The table brings together 9 crystals that contain calcium and their volume per atom, minimum optical phonon frequency, minimum direct gap and maximum zone-centre phonon frequency without LO shift, every figure the result of a calculation with r2SCAN, run in VASP.

| crystal | structure | volume per atom (Å³) | min. optical phonon at Γ (cm⁻¹) | minimum direct gap (eV) | max. phonon at Γ, no LO shift (cm⁻¹) |
|---|---|---|---|---|---|
| CaCl2 | fluorite | 25.116 | 161.18 | 5.394 | 200.4 |
| CaMgO2 | Pmmn | 11.609 | 82.52 | 5.036 | 551.0 |
| Ca6GeO8 | Fm-3m | 13.963 | 137.69 | 3.240 | 532.3 |
| CaMgFeH6 | F-43m | 8.299 | 163.00 | 2.176 | 1839.1 |
| CaGaSiH | P3m1 | 17.051 | 153.69 | 1.553 | 1222.9 |
| CaCd2P2 | P-3m1 | 22.465 | 77.22 | 1.333 | 256.5 |
| CaHgSO | P6_3mc | 20.010 | 10.69 | 1.169 | 524.8 |
| Ca3GeO | Pm-3m | 20.980 | 96.38 | 0.241 | 357.7 |
| Ca2Sc2As2C | P-6m2 | 23.345 | 76.41 | 0.198 | 388.3 |

As a loose trend, the maximum zone-centre phonon frequency without LO shift is lower in those crystals whose volume per atom is larger. The trend is not without exceptions. The volume per atom of CaGaSiH is larger than that of CaMgO2, 17.051 Å³ compared with 11.609 Å³, but the maximum zone-centre phonon frequency without LO shift of CaGaSiH is higher: 1222.9 cm⁻¹ against 551.0 cm⁻¹. CaCl2 has the largest volume per atom in the table, 25.116 Å³, and CaMgFeH6 the smallest volume per atom, 8.299 Å³.